### Screening of crystals with the rock-salt structure: mean nearest-neighbour distances

The table below lists the mean nearest-neighbour distances of 11 crystals with the rock-salt structure, calculated with LDA in VASP 6.6.1. It should be added that the mean atomic mass follows from the formula alone and is not an outcome of the calculations.

```
crystal  mean nearest-neighbour distance (Å)  mean atomic mass (u)
MnSe                                   2.546                 66.95
ScC                                    2.300                 28.48
LuS                                    2.635                103.52
BiI                                    3.283                167.94
GdSb                                   3.060                139.50
YS                                     2.711                 60.48
NbAs                                   2.594                 83.91
GeSn                                   2.829                 95.67
GeSb                                   2.854                 97.19
NbB                                    2.276                 51.86
SrSe                                   3.067                 83.30
```

The data suggest a general tendency: where the mean nearest-neighbour distance is larger, the mean atomic mass is usually higher too. One departure from the trend concerns SrSe and LuS. With 3.067 Å against 2.635 Å, SrSe has the larger mean nearest-neighbour distance, but its mean atomic mass (83.30 u) is lower than that of LuS (103.52 u). The mean nearest-neighbour distance ranges from 2.276 Å for NbB to 3.283 Å for BiI.